The density of states near the Fermi level, density, reflectance at 589 nm and volume per atom of crystals that contain copper from calculation

Listed in the table are the density of states near the Fermi level, density, reflectance at 589 nm and volume per atom of 18 crystals that contain copper, computed with PBEsol using the VASP code.

| crystal | DOS within 0.2 eV of the Fermi level (states/eV per atom) | density (g/cm³) | reflectance at 589 nm (%) | volume per atom (Å³) |
|---|---|---|---|---|
| ZnCuS2 (P3m1) | 0.461 | 4.44 | 4.16 | 18.03 |
| AlCuO2 (R3m) | 0.364 | 4.62 | 10.73 | 11.01 |
| GaInCuO4 (R3m) | 0.316 | 6.39 | 10.74 | 11.58 |
| ZnCuTe2 (P3m1) | 0.486 | 6.14 | 10.75 | 25.97 |
| CuGeP2 (I-42d) | 0.485 | 4.47 | 25.50 | 18.39 |
| AlCuTe2 (R3m) | 0.099 | 5.32 | 32.93 | 27.00 |
| Ba2Cu2AsP (P-6m2) | 0.160 | 6.02 | 40.56 | 23.35 |
| Co2CuPdO4 (P2/m) | 0.284 | 7.40 | 45.20 | 9.86 |
| Co2CuPtO4 (P2/m) | 0.323 | 9.27 | 47.73 | 9.87 |
| Co2NiCuO4 (P2/m) | 0.465 | 6.65 | 48.42 | 9.49 |
| Ca2Cu2AsP (P-6m2) | 0.159 | 4.65 | 50.55 | 18.66 |
| Ta2Cu3 (P4/nmm) | 0.743 | 13.14 | 52.91 | 13.97 |
| TiAlCu6 (Pmm2) | 0.470 | 7.75 | 54.63 | 12.21 |
| VCu8 (I4/mmm) | 0.741 | 8.80 | 61.30 | 11.72 |
| Cu2PdPtO4 (P2/m) | 0.750 | 9.36 | 64.81 | 10.92 |
| Cu4TeSe5 (I4/m) | 0.489 | 7.16 | 65.56 | 18.02 |
| Cu5Sn (R32) | 0.279 | 9.30 | 65.75 | 12.99 |
| CuAg (P4/mmm) | 0.284 | 10.13 | 75.03 | 14.06 |

Of all the crystals in the table, CuAg has the highest reflectance at 589 nm, at 75.03 %, and ZnCuS2 the lowest reflectance at 589 nm, at 4.16 %. The reflectance at 589 nm follows the density fairly well here. In most pairs of crystals, the one with the higher density also has the higher reflectance at 589 nm.

One exception is worth pointing out: GaInCuO4 has a higher density than Ca2Cu2AsP (6.39 g/cm³ against 4.65 g/cm³), but its reflectance at 589 nm is lower, 10.74 % compared with 50.55 %. Compare ZnCuTe2 and Ba2Cu2AsP. Their density is very similar, 6.14 g/cm³ against 6.02 g/cm³, while the reflectance at 589 nm is 10.75 % for ZnCuTe2 and 40.56 % for Ba2Cu2AsP.